Computed values for crystals of space group P31m: minimum direct gap and effective hole mass

I calculated the minimum direct gap and effective hole mass of 11 crystals of space group P31m with PBEsol, using GPAW, and put the results in the table below. These results don't settle whether each crystal can be made, and some of them are purely hypothetical.

```
crystal	minimum direct gap (eV)	hole mass (mₑ)
Al2Ga3InAs6	0.417	0.1
ZnCd5Te6	0.766	0.2
Pb6Te3SeS2	0.962	0.4
MgZn5O6	1.106	0.6
ZnBe3Cd2Te3Se3	1.306	0.3
Y5AlN6	1.591	0.5
Zn6TeS5	1.721	0.4
K4Au6S5	2.098	1.9
Mg5ZnTe6	2.146	0.4
Cs4Au6S5	2.267	2.9
Si5SnC6	2.295	0.7
```

As a rough trend, the entries with a larger minimum direct gap also have a larger effective hole mass. I'd point to Zn6TeS5 and MgZn5O6 as one exception. The minimum direct gap is 1.721 eV for Zn6TeS5 and 1.106 eV for MgZn5O6, while the effective hole mass is 0.4 mₑ for Zn6TeS5 and 0.6 mₑ for MgZn5O6, so the effective hole mass of Zn6TeS5 is smaller despite its larger minimum direct gap. Another exception is ZnBe3Cd2Te3Se3: its minimum direct gap is larger than that of Pb6Te3SeS2 (1.306 eV against 0.962 eV), yet its effective hole mass is smaller (0.3 mₑ against 0.4 mₑ). With a minimum direct gap of 2.267 eV for Cs4Au6S5 and 2.295 eV for Si5SnC6, the two are close, yet the effective hole mass comes out at 2.9 mₑ and 0.7 mₑ.